The table below lists the volume per atom, formation energy and density of 16 crystals that contain tantalum, all calculated with PBEsol in VASP 6.6.1.

\begin{tabular}{lrrrr}
\hline
crystal & structure & volume per atom (Å³) & formation energy (eV/atom) & density (g/cm³) \\
\hline
Ta3Nb3Pb2 & Pmm2 & 18.688 & 0.15 & 13.73 \\
TiTa2Co8W & P3m1 & 11.910 & -0.22 & 12.37 \\
TaWSiC & C2/m & 12.868 & -0.22 & 13.06 \\
Ta3Al5 & P4/mmm & 16.045 & -0.23 & 8.77 \\
TiTa2Co9 & P4/mmm & 11.342 & -0.28 & 11.47 \\
Ta3Si & Pm-3n & 16.332 & -0.30 & 14.51 \\
Ta5Nb2WC6 & Pm & 12.015 & -0.52 & 13.29 \\
TaMoCN & P3m1 & 10.521 & -0.56 & 11.95 \\
TaNbB2 & R-3m & 11.978 & -0.64 & 10.24 \\
TaNb4N5 & I4/mmm & 10.517 & -1.20 & 9.83 \\
TiTa2CN2 & P-3m1 & 10.305 & -1.25 & 12.08 \\
TiTa2N3 & P-6m2 & 10.308 & -1.45 & 12.13 \\
TaNb2AsO10 & P4mm & 17.489 & -2.24 & 4.08 \\
CsLiTa2O6 & Fm-3m & 13.011 & -2.55 & 7.63 \\
Mg4Ta2O9 & P-3 & 11.191 & -2.74 & 5.97 \\
TiTaO4 & I4\_1md & 11.141 & -2.96 & 7.27 \\
\hline
\end{tabular}

A quick scan shows that the density ranges from 4.08 g/cm³ for TaNb2AsO10 up to 14.51 g/cm³ for Ta3Si. One trend stands out: when the formation energy is higher, the density is in most cases higher too. Exceptions do occur, such as Ta3Al5 compared with TiTa2N3. With -0.23 eV/atom against -1.45 eV/atom, Ta3Al5 has the higher formation energy, but its density (8.77 g/cm³) is lower than that of TiTa2N3 (12.13 g/cm³). Of the crystals listed, 4 contain oxygen. Their mean density is 6.24 g/cm³, while the others have a mean of 11.95 g/cm³.